**Table of density of states near the Fermi level, formation energy and mean nearest-neighbour distance for crystals that contain scandium**

VASP 6.6.1 calculations with PBE gave the density of states near the Fermi level, formation energy and mean nearest-neighbour distance of the 10 crystals that contain scandium in the table. Whether each of these crystals can actually be made is not settled by such calculations, and some are purely hypothetical.

| crystal | structure | DOS within 0.2 eV of the Fermi level (states/eV per atom) | formation energy (eV/atom) | mean nearest-neighbour distance (Å) |
|---|---|---|---|---|
| CaLa2Sc | P-3m1 | 1.46 | 0.0925 | 3.4972 |
| YScCoNi | Pmc2_1 | 0.86 | −0.3176 | 2.5822 |
| ScVH2 | Pmmm | 0.59 | −0.2105 | 1.8457 |
| ScIn3Pt2 | R3m | 0.53 | −0.6553 | 2.7714 |
| Sc3AlN | Pm-3m | 0.48 | −1.0836 | 2.3929 |
| Li2ScTiRh4 | R-3m | 0.46 | −0.6087 | 2.5870 |
| Sc2AlAs3 | P-6m2 | 0.20 | −0.8557 | 2.7273 |
| Sc2AlP3 | Immm | 0.13 | −1.0364 | 2.5774 |
| Sc2CO | P-6m2 | 0.06 | −1.7906 | 2.2010 |
| Y2Sc2BN5 | I4/mmm | 0.05 | −1.1523 | 1.9389 |

A higher formation energy generally goes with a higher density of states near the Fermi level here, though not in every case. The tendency fails for Sc2AlAs3 compared with Sc3AlN. Its formation energy is higher (−0.8557 eV/atom against −1.0836 eV/atom), but its density of states near the Fermi level is lower (0.20 states/eV per atom against 0.48 states/eV per atom). The highest density of states near the Fermi level belongs to CaLa2Sc, at 1.46 states/eV per atom, and the lowest density of states near the Fermi level to Y2Sc2BN5, at 0.05 states/eV per atom.